Results for yttrium-doped crystals, substitution energy and distance to the site's neighbours

This log entry collects the substitution energy and distance to the site's neighbours of 9 yttrium-doped crystals, calculated at the PET-OMAD-S level in UPET.

| crystal | crystal structure | defect | substitution energy (eV) | mean distance to neighbours (Å) |
|---|---|---|---|---|
| HfSiO4 | Cmmm | Y-doped, cell of 24 atoms | 2.8 | 2.18 |
| ZrHfC2 | R-3m | Y-doped, +1% biaxial strain in the (0001) plane, cell of 32 atoms | 1.8 | 2.41 |
| ZrCr2 | cubic Laves | Y-doped, cell of 24 atoms | 1.3 | 3.00 |
| Zr2HfTaS8 | – | Y-doped, sheet, cell of 24 atoms | −0.5 | 2.67 |
| Ba3N | P6_3/mcm | Y-doped, cell of 24 atoms | −0.6 | 2.17 |
| CaSc2O4 | Cmcm | Y-doped, cell of 42 atoms | −0.9 | 2.33 |
| Cu2ZnSnS4 | I-42m | Y-doped, cell of 32 atoms | −3.0 | 2.56 |
| Ga2O3 | R-3c | Y-doped, cell of 40 atoms | −3.3 | 2.21 |
| Pt | fcc | Y-doped, cell of 36 atoms | −3.6 | 2.80 |

Knowing the substitution energy of a crystal here says little about its distance to the site's neighbours. The highest substitution energy in the table belongs to Y-doped HfSiO4 (2.8 eV), the lowest substitution energy to Y-doped Pt (−3.6 eV).

These are neutral defects, with energies given for exchange of atoms with the pure elements.